Here are 13 point defects in crystals that contain gallium with their substitution energy, change in volume per atom and distance to the site's neighbours. The values come from SevenNet-l3i5 calculations run in SevenNet 0.13.0.

| crystal | crystal structure | defect | substitution energy (eV) | change in volume (%) | mean distance to neighbours (Å) |
|---|---|---|---|---|---|
| GaNO4 | I-4 | Sn-doped, cell of 24 atoms | 0.8 | 9.7 | 2.0356 |
| GaCuTe2 | R-3m | Pb-doped, cell of 28 atoms | -0.1 | 5.1 | 3.1087 |
| Al2Ga2AsN3 | P3m1 | Hg-doped, cell of 32 atoms | 4.5 | 4.6 | 2.2376 |
| GaN | zinc blende | P-doped, cell of 32 atoms | 2.5 | 3.5 | 2.2100 |
| Zn2GaCuSe4 | I-42m | Hg-doped, cell of 32 atoms | 0.5 | 2.6 | 2.6823 |
| Al5GaN6 | Cm | Ge-doped, cell of 24 atoms | 4.0 | 2.5 | 2.0321 |
| GaHO2 | Pmn2_1 | Ge-doped, cell of 32 atoms | 1.8 | 1.9 | 2.1059 |
| Ga7Te10 | R32 | Sb-doped, cell of 34 atoms | 0.1 | 1.3 | 2.6393 |
| GaTe | rock salt | Al-doped, cell of 54 atoms | -0.3 | 0.1 | 2.8720 |
| Ga3Sb2As | Imm2 | Zn-doped, cell of 30 atoms | -0.1 | -0.2 | 2.5882 |
| AlGaSbAs | P3m1 | Si-doped, cell of 36 atoms | 0.9 | -0.4 | 2.5181 |
| GaP | zinc blende | Co-doped, cell of 54 atoms | 0.9 | -1.4 | 2.1908 |
| GaIn2P3 | I-4m2 | O-doped, cell of 30 atoms | -1.4 | -2.9 | 2.3255 |

Crystals with a larger distance to the site's neighbours mostly have a lower substitution energy, though not in every case. Hg-doped Al2Ga2AsN3 and Sn-doped GaNO4 go against it. The distance to the site's neighbours of Hg-doped Al2Ga2AsN3 is larger than that of Sn-doped GaNO4 (2.2376 Å and 2.0356 Å), but the substitution energy of Hg-doped Al2Ga2AsN3 is higher: 4.5 eV compared with 0.8 eV. With 2.0356 Å and 2.0321 Å, Sn-doped GaNO4 and Ge-doped Al5GaN6 are almost level in distance to the site's neighbours. Their substitution energy is another matter: 0.8 eV against 4.0 eV.